Computed bulk modulus and Young's modulus for crystals of three elements

Here we collect bulk modulus and Young's modulus of 9 crystals of three elements, each value calculated with PBEsol using VASP.

| crystal | bulk modulus (GPa) | Young's modulus (GPa) |
|---|---|---|
| CsGeBr3 (R3m) | 16.45 | 28.2 |
| Cu2BrCl (P3m1) | 56.88 | 32.3 |
| CsLuCl4 (R-3m) | 28.79 | 23.1 |
| Hf3MoC4 (Pm-3m) | 277.69 | 477.2 |
| MgZn2Te3 (P-3m1) | 58.50 | 64.1 |
| AlFeMo (I4mm) | 217.13 | 290.9 |
| Al3NiCu2 (P-3m1) | 144.15 | 153.8 |
| Mg4Tl3Ag (Im-3m) | 45.76 | 20.4 |
| TaIrSi (half-Heusler) | 229.92 | 239.1 |

For the bulk modulus, Hf3MoC4 leads the table with 277.69 GPa, and CsGeBr3 comes last with 16.45 GPa. The bulk modulus and the Young's modulus tend to rise together here: a higher bulk modulus usually comes with a higher Young's modulus. Not every pair follows the pattern. For Mg4Tl3Ag and CsGeBr3, the bulk moduli are 45.76 GPa and 16.45 GPa, so Mg4Tl3Ag has the higher bulk modulus, yet the Young's moduli are 20.4 GPa and 28.2 GPa, and the Young's modulus of Mg4Tl3Ag is the lower one.